Here are 7 crystals that contain indium with their density, mean nearest-neighbour distance, minimum optical phonon frequency and maximum zone-centre phonon frequency without LO shift, all calculated with CHGNet 0.3.0 in the chgnet package.

| crystal | structure | density (g/cm³) | mean nearest-neighbour distance (Å) | min. optical phonon at Γ (cm⁻¹) | max. phonon at Γ, no LO shift (cm⁻¹) |
|---|---|---|---|---|---|
| AlInAs2 | R3m | 4.606 | 2.56 | 29 | 200.9 |
| GaInSb2 | P-4m2 | 5.348 | 2.75 | 38 | 135.7 |
| In2PN | P3m1 | 5.499 | 2.29 | 30 | 368.3 |
| SrMnInO4 | I4mm | 5.845 | 2.04 | -174 | 590.0 |
| NbIn2SbO8 | P2 | 6.276 | 2.00 | 98 | 689.5 |
| InAgO3 | R3m | 6.688 | 2.10 | 105 | 528.4 |
| ScInAg2 | Heusler | 7.915 | 2.95 | 72 | 143.4 |

As a rule, though not a strict one, a crystal with a larger mean nearest-neighbour distance has a lower maximum zone-centre phonon frequency without LO shift. ScInAg2 and GaInSb2 go against this: ScInAg2 has the larger mean nearest-neighbour distance (2.95 Å against 2.75 Å), yet its maximum zone-centre phonon frequency without LO shift is higher, 143.4 cm⁻¹ against 135.7 cm⁻¹. The mean nearest-neighbour distance is largest for ScInAg2, at 2.95 Å, and smallest for NbIn2SbO8, at 2.00 Å. A negative phonon frequency in this table stands for an imaginary frequency. It indicates that the structure does not remain stable in this form.